# Results for point defects in crystals that contain copper: maximum atomic spin moment, change in volume per atom and distance to the site's neighbours

Calculations with PBEsol, carried out in VASP, provided the maximum atomic spin moment, change in volume per atom and distance to the site's neighbours of the 11 point defects in crystals that contain copper given in the table.

```
crystal     crystal structure                                                                defect  max. spin moment of an atom (μB)  change in volume (%)  mean distance to neighbours (Å)
Co3Ni4Cu                 P3m1                                                                25% Pd                               1.8                 6.241                           2.5770
Cu                        fcc                                                               12.5% V                               2.1                 4.426                           2.5583
Co3Cu2                  P-3m1                                                              16.7% Ru                               1.6                 3.758                           2.5168
CoCu                NiAs type                                            Pd-doped, cell of 36 atoms                               1.5                 1.121                           2.5256
NiCu3              Cu3Au type                                                              8.33% Mn                               3.3                 0.927                           2.5119
MgCu2                    R-3m                       25% Fe, −1.5% biaxial strain in the (111) plane                               2.2                 0.025                           2.4609
CdCu2GeSe4              I-42m                                            Co-doped, cell of 32 atoms                               1.7                −0.014                           2.3312
Cu2ZnSnS4               I-42m                                            Co-doped, cell of 32 atoms                               1.7                −0.053                           2.2121
AlCuO2                   R-3m  Mg-doped, +0.8% biaxial strain in the (0001) plane, cell of 28 atoms                               0.1                −0.131                           2.0303
NaCuO                  I4/mmm                                            Co-doped, cell of 36 atoms                               1.8                −0.149                           1.7681
GaInCu2Se4                I-4                                            Ni-doped, cell of 32 atoms                               0.6                −0.377                           2.3338
```

The change in volume per atom is largest for Co3Ni4Cu with 25% Pd (6.241 %) and smallest for Ni-doped GaInCu2Se4 (−0.377 %). The changes in volume per atom and distances to the site's neighbours in the table are broadly correlated: crystals with a larger change in volume per atom mostly show a larger distance to the site's neighbours. This trend is not followed by Co-doped Cu2ZnSnS4 and Ni-doped GaInCu2Se4. For Co-doped Cu2ZnSnS4, the change in volume per atom is −0.053 % and the distance to the site's neighbours is 2.2121 Å, while for Ni-doped GaInCu2Se4 they are −0.377 % and 2.3338 Å. Thus the change in volume per atom of Co-doped Cu2ZnSnS4 is larger, but its distance to the site's neighbours is smaller. The 3 crystals that contain cobalt have a mean change in volume per atom of 3.707 %, whereas the mean for the remaining crystals is 0.582 %.